This table holds the density, formation energy, lattice parameter a and minimum optical phonon frequency for 8 crystals of space group Pm-3n. None of it is measured: the numbers were computed with PET-MAD-S 1.6, using UPET.

| crystal | density (g/cm³) | formation energy (eV/atom) | a (Å) | min. optical phonon at Γ (cm⁻¹) |
|---|---|---|---|---|
| LaPd3Se4 | 7.3 | -0.994 | 7.0609 | 12 |
| Ta3Sn | 14.9 | -0.080 | 5.2826 | 60 |
| Ta3Sb | 15.1 | -0.165 | 5.2676 | 75 |
| Ta3Au | 17.4 | -0.040 | 5.2112 | 56 |
| Nb3Ir | 11.4 | -0.459 | 5.1508 | 89 |
| Ti3Ir | 8.9 | -0.643 | 5.0030 | 121 |
| Ti3Cu | 5.6 | -0.022 | 4.9718 | 142 |
| V3Ir | 10.7 | -0.554 | 4.7528 | 138 |

Of all the entries, Ti3Cu has the highest minimum optical phonon frequency, at 142 cm⁻¹, and LaPd3Se4 has the lowest, at 12 cm⁻¹. The minimum optical phonon frequency and the lattice parameter a mostly move in opposite directions here, with a few crystals out of step. Take Ta3Sn (minimum optical phonon frequency 60 cm⁻¹, lattice parameter a 5.2826 Å) and Ta3Au (minimum optical phonon frequency 56 cm⁻¹, lattice parameter a 5.2112 Å). The first has the higher minimum optical phonon frequency, but its lattice parameter a is larger, which goes against the trend.